The following data cover 14 crystals of space group Cm. Their estimated Vickers hardness and longitudinal speed of sound were calculated with PET-MAD-S 1.6, using UPET. The mean atomic mass is not a calculated result but follows from the formula.

| crystal | mean atomic mass (u) | estimated Vickers hardness (GPa) | longitudinal speed of sound (km/s) |
|---|---|---|---|
| B6AsP5 | 25 | 22.68 | 10.372 |
| Si9GeC4 | 27 | 13.73 | 8.957 |
| AlGa5N6 | 38 | 17.08 | 7.777 |
| Al2GaIn3N6 | 46 | 12.90 | 6.928 |
| Al2GaIn2P5 | 51 | 5.99 | 5.774 |
| AlGa5As3P2N | 56 | 7.58 | 5.568 |
| GaIn3P4 | 67 | 5.22 | 4.968 |
| In3BAs2P2 | 71 | 4.20 | 4.545 |
| GeSn2C | 81 | 6.47 | 4.700 |
| Al2GaIn3Sb3As3 | 88 | 3.85 | 4.090 |
| Ge3Sn2 | 91 | 4.25 | 4.025 |
| Al2Ga3InSb6 | 92 | 4.16 | 4.087 |
| GaIn2Sb2P | 96 | 4.12 | 4.024 |
| AlGaInSb3 | 96 | 3.85 | 3.967 |

The highest longitudinal speed of sound in the table belongs to B6AsP5, at 10.372 km/s, and the lowest to AlGaInSb3, at 3.967 km/s. Where the mean atomic mass is higher, the longitudinal speed of sound is generally lower. One departure from the tendency involves GeSn2C and In3BAs2P2. Although GeSn2C has the higher mean atomic mass of the two, at 81 u against 71 u, its longitudinal speed of sound of 4.700 km/s is higher than the 4.545 km/s of In3BAs2P2. The 4 crystals that contain antimony have a mean longitudinal speed of sound of 4.042 km/s, against 6.361 km/s for the rest.